# Estimated Vickers hardness and bulk modulus in crystals of four elements, computed values

Here you find calculated estimated Vickers hardness and bulk modulus for 9 crystals of four elements. The method is MACE-MPA-0, and the program is MACE 0.3.16.

| crystal | structure | estimated Vickers hardness (GPa) | bulk modulus (GPa) |
|---|---|---|---|
| Al2GaBSb4 | Pmm2 | 3.60 | 57.5 |
| AlGaInAs3 | Imm2 | 4.03 | 62.1 |
| Ga2In2SbP3 | Cmm2 | 4.34 | 62.5 |
| Al3In2As3P2 | Imm2 | 4.94 | 75.1 |
| Al2In2AsP3 | Pm | 5.03 | 77.8 |
| Al3GaIn4P8 | P3m1 | 5.47 | 78.3 |
| AlIn3P3N | P3m1 | 5.18 | 78.4 |
| AlGaB2As4 | P-42m | 5.95 | 79.2 |
| Al2B2SbP3 | Fmm2 | 5.46 | 87.1 |

Compare the estimated Vickers hardness and bulk modulus columns. Mostly, where the estimated Vickers hardness is higher, the bulk modulus is higher too. Compare Al3GaIn4P8 (estimated Vickers hardness 5.47 GPa, bulk modulus 78.3 GPa) with AlIn3P3N (estimated Vickers hardness 5.18 GPa, bulk modulus 78.4 GPa). Al3GaIn4P8 has the higher estimated Vickers hardness, yet the lower bulk modulus.